For each of the 12 films that contain cobalt below, the work function and density of states near the Fermi level were calculated with PBEsol, using GPAW 26.7.0. Structural relaxation was carried out separately, with LDA, before these values were calculated.

| crystal | crystal structure | film | work function (eV) | DOS within 0.2 eV of the Fermi level (states/eV per atom) |
|---|---|---|---|---|
| FeCoNi(100) | – | 12 Å, Co at the surface | 5.198 | 1.27 |
| Fe2CoNi2Pt(100) | – | 12 Å, Pt at the surface | 5.232 | 1.12 |
| CoSn(10-10) | P6/mmm | 6.0 Å | 4.167 | 0.98 |
| TiFe2Co3(110) | – | 12 Å, Ti at the surface | 4.398 | 0.92 |
| CoRe3(10-10) | P6_3/mmc | 13.8 Å | 4.848 | 0.91 |
| CoAuPb4(100) | I422 | 10.3 Å | 3.838 | 0.75 |
| AlFe2Co3(110) | – | 12 Å, Al at the surface | 4.704 | 0.68 |
| CoNiSiSn(110) | P4mm | 6.8 Å | 4.547 | 0.68 |
| CoAgSb2(10-10) | P-3m1 | 10.4 Å | 4.509 | 0.62 |
| AlCo(110) | CsCl type | 11.9 Å | 4.968 | 0.48 |
| CoSi2(111) | fluorite | 18.3 Å | 5.133 | 0.47 |
| Al8Co3(100) | C2/m | 12.1 Å | 4.083 | 0.38 |

Knowing the density of states near the Fermi level of a crystal in this set gives little indication of its work function. The 3 crystals that contain nickel have a mean work function of 4.992 eV. For the remainder the mean is 4.516 eV. The work function ranges from 3.838 eV for CoAuPb4(100) to 5.232 eV for Fe2CoNi2Pt(100).